# Comparison of gap between filled and empty levels and maximum atomic spin moment across point defects in crystals that contain vanadium

Listed below are 11 point defects in crystals that contain vanadium with their gap between filled and empty levels and maximum atomic spin moment. All values were computed with HSE06 using VASP 6.6.1. Prior to the calculations, each structure was relaxed using r2SCAN.

| crystal | crystal structure | defect | gap between filled and empty levels (eV) | max. spin moment of an atom (μB) |
|---|---|---|---|---|
| BiVO4 | I4_1/amd | Si-doped, cell of 36 atoms | 2.55 | 0.95 |
| Sr3V2O8 | R-3m | Lu-doped, cell of 26 atoms | 0.00 | 0.96 |
| VSO5 | P4/n | H interstitial, cell of 29 atoms | 2.66 | 1.85 |
| ScVO4 | I4_1/a | 25% Pb | 0.04 | 0.26 |
| LaVO4 | I4_1/amd | Ti-doped, cell of 36 atoms | 0.00 | 0.18 |
| CaV2O5 | Pmmn | 12.5% Nb | 0.10 | 1.00 |
| HfVO4 | Pmn2_1 | Hf-on-V antisite, cell of 24 atoms | 2.71 | 1.01 |
| TiVO3 | R3c | 25% Pb | 1.13 | 2.52 |
| TaVO5 | Pnma | Ti-doped, cell of 28 atoms | 0.00 | 0.19 |
| HfTi2VO8 | Pm | O vacancy (site 8 of 8), cell of 23 atoms | 1.63 | 0.98 |
| Li6VCl8 | Fm-3m | Cl vacancy (5-fold site), cell of 29 atoms | 1.79 | 2.92 |

Crystals with a larger maximum atomic spin moment tend to have a larger gap between filled and empty levels as well. The trend does not hold for CaV2O5 with 12.5% Nb against Si-doped BiVO4. Although CaV2O5 with 12.5% Nb has a larger maximum atomic spin moment, 1.00 μB compared with 0.95 μB, its gap between filled and empty levels of 0.10 eV is smaller than the 2.55 eV of Si-doped BiVO4. With almost equal maximum atomic spin moments, 0.95 μB for Si-doped BiVO4 and 0.96 μB for Lu-doped Sr3V2O8, the two crystals still differ markedly in gap between filled and empty levels: 2.55 eV against 0.00 eV.